# Table of formation energy and minimum optical phonon frequency for crystals that contain lithium

This table contains 8 crystals that contain lithium with their formation energy and minimum optical phonon frequency, calculated with PBE in VASP.

```
crystal            formation energy (eV/atom)  min. optical phonon at Γ (cm⁻¹)
LiInSe (P4/mmm)                         -0.51                              -39
LiTaS3 (R3c)                            -0.96                               49
SrLi4TeC (R3m)                          -0.21                               55
Li2CS3 (P6_3/mcm)                       -0.52                               64
LiNbWO6 (R3)                            -2.40                              113
Li2MgPb (Heusler)                       -0.27                              126
Li2ZnAl (Heusler)                       -0.13                              131
LiMg2Pt (Heusler)                       -0.63                              154
```

Minimum optical phonon frequency and formation energy show no clear relation in this table. Minimum optical phonon frequency ranges from -39 cm⁻¹ for LiInSe to 154 cm⁻¹ for LiMg2Pt.

Negative values in the phonon frequency table denote imaginary frequencies. A structure with an imaginary frequency is not stable in the given form.